Below, the electron affinity, band gap and ionisation energy of 13 films with (0001) faces are shown. These values were obtained from LAK calculations in VASP. The crystal structures were relaxed beforehand with PBE. This is a different method.

| crystal | crystal structure | film | electron affinity (eV) | band gap (eV) | ionisation energy (eV) |
|---|---|---|---|---|---|
| Al2O3(0001) | R-3c | 8.7 Å | 1.60 | 5.44 | 7.0 |
| Lu2O3(0001) | – | 12 Å, O at the surface | 2.55 | 4.52 | 7.1 |
| SiO2(0001) | P3_221 | 7.4 Å | 4.74 | 4.07 | 8.8 |
| Mg2TiSiO6(0001) | – | 9 Å, Si at the surface | 3.66 | 4.01 | 7.7 |
| Mg2TiGeO6(0001) | – | 9 Å, Ge at the surface | 3.69 | 3.95 | 7.6 |
| Lu2SO2(0001) | – | 12 Å, S at the surface | 4.82 | 2.91 | 7.7 |
| Si3N4(0001) | P6_3/m | 5.9 Å | 3.59 | 2.81 | 6.4 |
| MgTiO3(0001) | – | 9 Å, Ti at the surface | 1.91 | 2.72 | 4.6 |
| Mg2TiSnO6(0001) | – | 9 Å, Sn at the surface | 3.42 | 2.54 | 6.0 |
| Lu2SeO2(0001) | – | 12 Å, Se at the surface | 4.76 | 1.52 | 6.3 |
| Ge(0001) | P6_3/mmc | 13.3 Å, H-capped | 3.89 | 0.69 | 4.6 |
| Rh2S3(0001) | R-3c | 10.6 Å | 4.81 | 0.62 | 5.4 |
| Sn3N4(0001) | P6_3/m | 6.9 Å | 5.52 | 0.58 | 6.1 |

- Of all entries, the band gap of Al2O3(0001) is largest (5.44 eV). That of Sn3N4(0001) is smallest (0.58 eV).
- In most cases, a larger band gap goes with a higher ionisation energy. Exceptions may occur.
- Against this tendency, the ionisation energy of Al2O3(0001) (7.0 eV) is lower than that of Lu2SO2(0001) (7.7 eV), although Al2O3(0001) has a larger band gap (5.44 eV against 2.91 eV).
- A further exception is given by MgTiO3(0001) and Sn3N4(0001). The band gap of MgTiO3(0001) is larger, 2.72 eV compared with 0.58 eV. Its ionisation energy, however, is lower: 4.6 eV for MgTiO3(0001), 6.1 eV for Sn3N4(0001).
- A mean band gap of 3.52 eV is obtained for the 9 crystals that contain oxygen. The remaining crystals give 1.18 eV.